Crystals of two elements: band gap and formation energy

Each row of the table is one of 11 crystals of two elements, and the columns give the band gap and formation energy. These numbers were not measured but calculated, with r2SCAN+D3(BJ) in VASP 6.6.1.

| crystal | structure | band gap (eV) | formation energy (eV/atom) |
|---|---|---|---|
| H2O | P4_2nm | 6.40 | −1.061 |
| LiCl | CsCl type | 5.57 | −1.833 |
| MgSe2 | Pa-3 | 2.09 | −1.017 |
| AlSb | zinc blende | 1.48 | −0.216 |
| ZrS3 | P2_1/m | 1.45 | −1.523 |
| AsS | P-3m1 | 0.21 | −0.104 |
| NbF4 | I4/mmm | 0.00 | −3.175 |
| CuSe | Pmmn | 0.00 | −0.066 |
| V2Se | P4/nmm | 0.00 | −0.520 |
| Bi3Se4 | R-3m | 0.00 | −0.339 |
| LuS | NiAs type | 0.00 | −2.129 |

It is natural to ask whether the band gap and the formation energy are linked. For the crystals in this table, there is no clear sign that they are.